Maximum gap near the Fermi level and distance to the site's neighbours for a set of indium-doped crystals

For 18 indium-doped crystals, the maximum gap near the Fermi level and distance to the site's neighbours were calculated with PBEsol using VASP. The values are given below.

```
crystal     crystal structure                      defect  max. gap near the Fermi level (eV)  mean distance to neighbours (Å)
Si2SnO6                    C2  In-doped, cell of 36 atoms                               3.183                           2.0254
Si2GeN4                    Cc  In-doped, cell of 28 atoms                               3.151                           2.0555
ZnAl2O4                spinel  In-doped, cell of 28 atoms                               3.119                           2.0846
MgScGaO4                  R3m  In-doped, cell of 28 atoms                               2.687                           2.0819
Si2GeSnO8                  Pm  In-doped, cell of 48 atoms                               2.394                           2.0878
HfSnO4                 Pmn2_1  In-doped, cell of 24 atoms                               2.149                           2.1572
TiO2                 P4_2/mnm  In-doped, cell of 24 atoms                               2.000                           2.1279
HfSn3O8                  P2/m  In-doped, cell of 24 atoms                               1.755                           2.1505
SiGeSnN4                   Cc  In-doped, cell of 28 atoms                               1.440                           2.0507
AlAs              zinc blende  In-doped, cell of 32 atoms                               1.347                           2.6058
Zn2Sn3O8               P6_3mc  In-doped, cell of 26 atoms                               1.097                           2.2061
ScGaCu2O4               P-3m1  In-doped, cell of 32 atoms                               0.947                           2.1667
MgZn2O3                  P3m1  In-doped, cell of 36 atoms                               0.678                           2.1088
MgCuO2                 P2_1/m  In-doped, cell of 32 atoms                               0.623                           2.1306
CdSiAs2                 I-42d  In-doped, cell of 32 atoms                               0.400                           2.6599
AlGa2SbAs2               Imm2  In-doped, cell of 30 atoms                               0.338                           2.6318
Ag2SnPbSe4                I-4  In-doped, cell of 32 atoms                               0.329                           2.6064
CuSbS2                   Pnma  In-doped, cell of 32 atoms                               0.208                           2.4719
```

Of all entries, In-doped CdSiAs2 has the largest distance to the site's neighbours, at 2.6599 Å, while In-doped Si2SnO6 has the smallest distance to the site's neighbours, at 2.0254 Å. Maximum gap near the Fermi level and distance to the site's neighbours run roughly against each other: the crystals with a larger maximum gap near the Fermi level mostly have a smaller distance to the site's neighbours. An exception is found for In-doped Si2GeSnO8 and In-doped SiGeSnN4: In-doped Si2GeSnO8 has the larger maximum gap near the Fermi level of the two (2.394 eV against 1.440 eV), yet its distance to the site's neighbours is larger (2.0878 Å against 2.0507 Å). The 3 crystals that contain arsenic have a mean distance to the site's neighbours of 2.6325 Å. For the remaining crystals it is 2.1675 Å.